### Comparison of volume per atom and density across crystals that contain nitrogen

The table below lists the volume per atom and density of 15 crystals that contain nitrogen, as calculated with r2SCAN in the unnamed plane-wave code. It should be kept in mind that the mean atomic mass depends only on the formula and is not a computed result.

| crystal | structure | mean atomic mass (u) | volume per atom (Å³) | density (g/cm³) |
|---|---|---|---|---|
| GaN | rock salt | 41.87 | 9.37 | 7.4 |
| VN | rock salt | 32.47 | 8.63 | 6.2 |
| Ti3AgN | Pm-3m | 53.10 | 14.35 | 6.1 |
| CdSiN2 | P-4m2 | 42.13 | 11.76 | 5.9 |
| Ga3SbN2 | P3m1 | 59.82 | 17.00 | 5.8 |
| Ga4As3N | I-42m | 64.71 | 19.26 | 5.6 |
| AlN | rock salt | 20.49 | 8.23 | 4.1 |
| Si3N4 | Fd-3m | 20.04 | 8.25 | 4.0 |
| GaAl3N4 | P-4m2 | 25.84 | 10.66 | 4.0 |
| GaAl3N4 | P-43m | 25.84 | 10.66 | 4.0 |
| AlN | CsCl type | 20.49 | 8.63 | 3.9 |
| Si3N4 | P6_3/m | 20.04 | 10.39 | 3.2 |
| BN | R-3m | 12.41 | 9.45 | 2.2 |
| Li3N | P6/mmm | 8.71 | 10.88 | 1.3 |
| H7N2F | Pca2_1 | 5.41 | 8.35 | 1.1 |

At one end of the range lies GaN, whose density of 7.4 g/cm³ is the highest in the table. At the other end lies H7N2F, with 1.1 g/cm³. If the crystals are compared pairwise, the one with the higher density mostly also has the higher mean atomic mass. The trend does not hold for GaN and Ga4As3N: although GaN has the higher density of the two (7.4 g/cm³ against 5.6 g/cm³), its mean atomic mass of 41.87 u is lower than the 64.71 u of Ga4As3N. That Ga4As3N is less dense than GaN follows from the volumes per atom, 19.26 Å³ and 9.37 Å³. The larger volume of Ga4As3N outweighs the effect of its heavier atoms. Likewise, the tendency is not followed by VN and Ga3SbN2. For VN, a density of 6.2 g/cm³ is found, against 5.8 g/cm³ for Ga3SbN2, while the mean atomic mass of VN (32.47 u) is lower than that of Ga3SbN2 (59.82 u). For Ga3SbN2, the volume per atom is 17.00 Å³, whereas for VN it is 8.63 Å³. This difference is large enough that Ga3SbN2 is the less dense crystal, even though its atoms are heavier on average.